The table below lists the calculated bulk modulus, Debye temperature and volume per atom of 6 crystals of space group C2/m that contain carbon, obtained with PBE in VASP 6.6.1.

```
crystal    bulk modulus (GPa)  elastic Debye temperature (K)  volume per atom (Å³)
Hf6C5                     203                          489.3                  13.7
Hf5NbC6                   252                          573.8                  12.3
Ca4TeCI2                   27                          228.3                  30.1
Rb4PdPtC4                  33                          206.6                  27.3
AlAuC2N4                   89                          413.8                  12.3
Sr2P2CCl2                  31                          197.9                  27.6
```

At one end of the range sits Hf5NbC6, with a bulk modulus of 252 GPa. At the other end is Ca4TeCI2, with 27 GPa. Looking down the table, the crystals with a higher bulk modulus mostly show a smaller volume per atom. Not every crystal follows this pattern. Compare Hf6C5 and AlAuC2N4, whose bulk modulus values are 203 GPa and 89 GPa, respectively. Although the bulk modulus of Hf6C5 is higher, its volume per atom (13.7 Å³) is larger than that of AlAuC2N4 (12.3 Å³).